**Films that contain sulfur compared by ionisation energy and band gap**

The table lists ionisation energy and band gap for 11 films that contain sulfur. All values were calculated with PBEsol in PySCF. All structures come from an earlier relaxation with PBE.

```
crystal,crystal structure,film,ionisation energy (eV),band gap (eV)
CdS(110),zinc blende,6.3 Å,6.0,1.7
Zn2SeS(10-10),P6_3mc,3.4 Å,5.8,2.2
CdHgS2(11-20),R3m,8.4 Å,5.8,1.1
Cd2SeS(11-20),R3m,6.4 Å,5.7,1.6
Hg3TeSeS(11-20),P3m1,6.7 Å,5.2,0.8
SnS(010),Pnma,4.0 Å,5.2,1.2
Sn2Pb3Se3S2(11-20),R-3m,4.3 Å,4.8,1.4
Pb3SeS2(11-20),P-3m1,8.6 Å,4.7,1.2
Pb5Se4S(010),Immm,12.4 Å,4.6,1.0
La2Se2S(11-20),P-6m2,4.6 Å,4.5,0.9
SnPb2TeS2(11-20),P3m1,6.5 Å,4.3,0.5
```

- Compare the two ends. CdS(110) shows the highest ionisation energy, 6.0 eV. SnPb2TeS2(11-20) shows the lowest ionisation energy, 4.3 eV.
- There is a tendency here. Crystals with a higher ionisation energy mostly show a larger band gap too.
- Not every crystal fits. CdHgS2(11-20) has a higher ionisation energy than Sn2Pb3Se3S2(11-20) (5.8 eV against 4.8 eV), but a smaller band gap (1.1 eV against 1.4 eV).
- Of the crystals listed, 3 contain cadmium. On average their ionisation energy is 5.8 eV, against 4.9 eV for the rest.